# Crystals of space group P3m1 that contain tellurium: calculated lattice parameter a, Poisson's ratio and shear modulus

For each of 12 crystals of space group P3m1 that contain tellurium, the lattice parameter a, Poisson's ratio and shear modulus were calculated using r2SCAN as implemented in GPAW, and the results are collected in the following table. The calculations say nothing about whether all of these crystals can be made. Some of them have so far been described only on paper.

| crystal | a (Å) | Poisson's ratio | shear modulus (GPa) |
|---|---|---|---|
| Hg3TeSeS | 4.41 | 0.378 | 13 |
| Cd2HgTe2S | 4.48 | 0.355 | 14 |
| Cd2TeSe | 4.48 | 0.352 | 14 |
| Cd4TeSeS2 | 4.32 | 0.366 | 15 |
| Cd3TeS2 | 4.30 | 0.362 | 16 |
| ZnCdHgTe3 | 4.52 | 0.328 | 17 |
| ZnCd2Te3 | 4.51 | 0.327 | 17 |
| ZnCdTe2 | 4.45 | 0.317 | 18 |
| Zn2HgTe2S | 4.25 | 0.328 | 19 |
| Zn2CdTe3 | 4.41 | 0.305 | 21 |
| Zn3HgTe4 | 4.38 | 0.300 | 21 |
| MgSnPbTe3 | 4.44 | 0.272 | 24 |

Hg3TeSeS shows the highest Poisson's ratio of all entries, 0.378. At the other end of the range lies MgSnPbTe3, with 0.272. Crystals with a higher Poisson's ratio generally have a lower shear modulus, although the trend is not without exceptions. Cd3TeS2 and Cd2TeSe provide a counterexample. The Poisson's ratio of Cd3TeS2 is higher (0.362 against 0.352), but the shear modulus of Cd3TeS2 is higher (16 GPa against 14 GPa). The mean Poisson's ratio is 0.365 for the 3 crystals that contain selenium and 0.322 for those that do not.